Density of states near the Fermi level, lattice parameter a and Debye temperature of crystals of the Cu3Au type

We ran PBE calculations in VASP for 9 crystals of the Cu3Au type. The table shows the resulting density of states near the Fermi level, lattice parameter a and Debye temperature.

```
crystal  DOS within 0.2 eV of the Fermi level (states/eV per atom)   a (Å)  elastic Debye temperature (K)
FeCo3                                                          1.0  3.5417                          471.2
Co3Ru                                                          1.6  3.5756                          505.3
AgMo3                                                          0.6  3.9947                          381.4
LaPd3                                                          0.2  4.2302                          267.6
Ag3Hg                                                          0.3  4.2312                          173.7
TaCd3                                                          0.4  4.2991                          256.4
Mg3Sn                                                          0.4  4.4880                          300.5
Mg3In                                                          0.4  4.4996                          274.5
YPb3                                                           0.6  4.8990                          107.6
```

The Debye temperature ranges from 107.6 K for YPb3 to 505.3 K for Co3Ru. On the whole, the Debye temperature is lower in crystals whose lattice parameter a is larger. Compare Mg3In (lattice parameter a 4.4996 Å, Debye temperature 274.5 K) with Ag3Hg (lattice parameter a 4.2312 Å, Debye temperature 173.7 K). Here the crystal with the larger lattice parameter a has the higher Debye temperature.